This table covers 9 crystals of space group Pmm2. For each crystal it gives the mean nearest-neighbour distance and formation energy. The values come from calculations with PBE, run in VASP.

| crystal | mean nearest-neighbour distance (Å) | formation energy (eV/atom) |
|---|---|---|
| InBBiP | 2.25 | 0.21 |
| Ge2SnPb | 2.67 | 0.17 |
| Fe2CoNi3Pd2 | 2.53 | -0.04 |
| Ag5AuSn2 | 2.97 | -0.04 |
| Al2CoNi | 2.45 | -0.36 |
| Na2Ca2SbAs | 2.95 | -0.52 |
| Pb2SeS | 2.98 | -0.55 |
| VWO5 | 1.83 | -2.20 |
| K2TaNbO6 | 2.12 | -2.62 |

Pb2SeS has the largest mean nearest-neighbour distance in the table, at 2.98 Å. VWO5 has the smallest, at 1.83 Å. Knowing the mean nearest-neighbour distance of a crystal here says little about its formation energy.